## Formation energy and density of states near the Fermi level of crystals of space group C2/m that contain platinum

Calculated values of formation energy and density of states near the Fermi level are given for 12 crystals of space group C2/m that contain platinum. The calculations used PBEsol in the unnamed plane-wave code.

```
crystal    formation energy (eV/atom)  DOS within 0.2 eV of the Fermi level (states/eV per atom)
PdPt4                         -0.0185                                                       1.82
Ni7Pt                         -0.0233                                                       1.57
CoPt2Rh                        0.0142                                                       1.42
CoNi2Pt                       -0.0267                                                       1.23
FePt                          -0.1485                                                       0.79
TaPt5                         -0.5416                                                       0.66
NiCu2Pt                       -0.0899                                                       0.63
Al2PtRh                       -0.7606                                                       0.57
PtSnTe4                       -0.2526                                                       0.44
Pt5Si3Ge2                     -0.4110                                                       0.36
Cu5Pt                         -0.0629                                                       0.33
Pt4SiGe                       -0.5745                                                       0.25
```

Values of formation energy range from -0.7606 eV/atom for Al2PtRh to 0.0142 eV/atom for CoPt2Rh. Where the formation energy is higher, the density of states near the Fermi level is mostly higher too. Compare Cu5Pt with TaPt5: the formation energy is -0.0629 eV/atom against -0.5416 eV/atom, so higher for Cu5Pt, while the density of states near the Fermi level of Cu5Pt is lower, 0.33 states/eV per atom against 0.66 states/eV per atom. Crystals that contain nickel (3 in the table) average -0.0466 eV/atom in formation energy, and the rest -0.3062 eV/atom.